**Crystals that contain indium and their density and mean nearest-neighbour distance**

Using UPET at the PET-OMAD-S level, we obtain the density and mean nearest-neighbour distance for 8 crystals that contain indium. The table below summarizes them. The formula of each crystal fixes its mean atomic mass, so this column is not a computed result.

```
crystal   structure  density (g/cm³)  mean atomic mass (u)  mean nearest-neighbour distance (Å)
KIn6Au4       P-6m2           10.055                 137.8                                2.872
In4Sb3N       P-43m            6.069                 104.8                                2.457
InBiS2         P3m1            4.334                  97.0                                2.661
AlInAs2       P-4m2            4.765                  72.9                                2.512
LiInCl4        R-3m            3.272                  43.9                                2.483
InTlB2O6        R-3            6.593                  43.7                                1.547
Al2InN3          Cm            4.873                  35.1                                1.933
Al5InN6        P3m1            4.103                  27.8                                1.909
```

- KIn6Au4 shows the largest mean nearest-neighbour distance in the table (2.872 Å), while InTlB2O6 shows the smallest (1.547 Å).
- As a rule, though not without exception, the crystals with the larger mean nearest-neighbour distance also show the higher mean atomic mass.
- Compare AlInAs2 with In4Sb3N. The mean nearest-neighbour distance of AlInAs2 is larger (2.512 Å against 2.457 Å), while its mean atomic mass is lower (72.9 u against 104.8 u).
- The mean nearest-neighbour distance hardly separates In4Sb3N from LiInCl4 (2.457 Å against 2.483 Å), but the mean atomic mass does: 104.8 u for In4Sb3N, 43.9 u for LiInCl4.